## A table of maximum gap near the Fermi level and maximum atomic spin moment for point defects in crystals that contain oxygen

We calculated the maximum gap near the Fermi level and maximum atomic spin moment of 7 point defects in crystals that contain oxygen with PBE0 in VASP 6.6.1 and list the results below. All structures were first relaxed with LDA and then used for these calculations.

```json
[
  {"crystal": "TiSiO4", "crystal structure": "P-6m2", "defect": "Al-doped, cell of 36 atoms", "max. gap near the Fermi level (eV)": 5.147, "max. spin moment of an atom (μB)": 0.173},
  {"crystal": "Ba3TiO5", "crystal structure": "I4/mcm", "defect": "Ba vacancy (10-fold site), cell of 35 atoms", "max. gap near the Fermi level (eV)": 4.245, "max. spin moment of an atom (μB)": 0.419},
  {"crystal": "ScZnAlO4", "crystal structure": "Imma", "defect": "Zn-on-Sc antisite, cell of 28 atoms", "max. gap near the Fermi level (eV)": 4.133, "max. spin moment of an atom (μB)": 0.132},
  {"crystal": "SnSiO4", "crystal structure": "Cmmm", "defect": "Si vacancy, cell of 23 atoms", "max. gap near the Fermi level (eV)": 3.231, "max. spin moment of an atom (μB)": 0.548},
  {"crystal": "Zn2Al3GaO8", "crystal structure": "Cm", "defect": "Zn vacancy (site 2 of 2), cell of 27 atoms", "max. gap near the Fermi level (eV)": 3.163, "max. spin moment of an atom (μB)": 0.521},
  {"crystal": "BaAu2O4", "crystal structure": "I4_1/a", "defect": "Ba vacancy, cell of 27 atoms", "max. gap near the Fermi level (eV)": 2.273, "max. spin moment of an atom (μB)": 0.149},
  {"crystal": "Ca2Pt3O8", "crystal structure": "R-3m", "defect": "Ca vacancy, cell of 25 atoms", "max. gap near the Fermi level (eV)": 1.688, "max. spin moment of an atom (μB)": 0.151}
]
```

Among these crystals, the maximum atomic spin moment is largest for the Si vacancy in SnSiO4 (0.548 μB) and smallest for the Zn-on-Sc antisite in ScZnAlO4 (0.132 μB). The maximum gap near the Fermi level and the maximum atomic spin moment show no clear relation in this table.